This memo reports the mean nearest-neighbour distance and net spin moment per atom of 7 crystals that contain cobalt. All values were calculated with RPBE using VASP 6.6.1.

```
crystal            mean nearest-neighbour distance (Å)  net moment per atom (μB)
CoRh (P4/mmm)                                    2.567                     0.943
CoCu (P4/mmm)                                    2.488                     0.888
Co3InN (Pm-3m)                                   2.102                     0.600
CoSi (Pnma)                                      2.295                     0.129
Co2SiGe (Pmn2_1)                                 2.328                     0.189
Ti2CoSi (F-43m)                                  2.627                     0.752
Cr2GaCo (Heusler)                                2.576                     1.492
```

The mean nearest-neighbour distance ranges from 2.102 Å for Co3InN to 2.627 Å for Ti2CoSi. A tendency is apparent: where the net spin moment per atom is larger, the mean nearest-neighbour distance is usually larger as well. The tendency is not followed by CoRh and Ti2CoSi. Here CoRh has the larger net spin moment per atom, 0.943 μB compared with 0.752 μB, while its mean nearest-neighbour distance of 2.567 Å is smaller than the value of 2.627 Å for Ti2CoSi.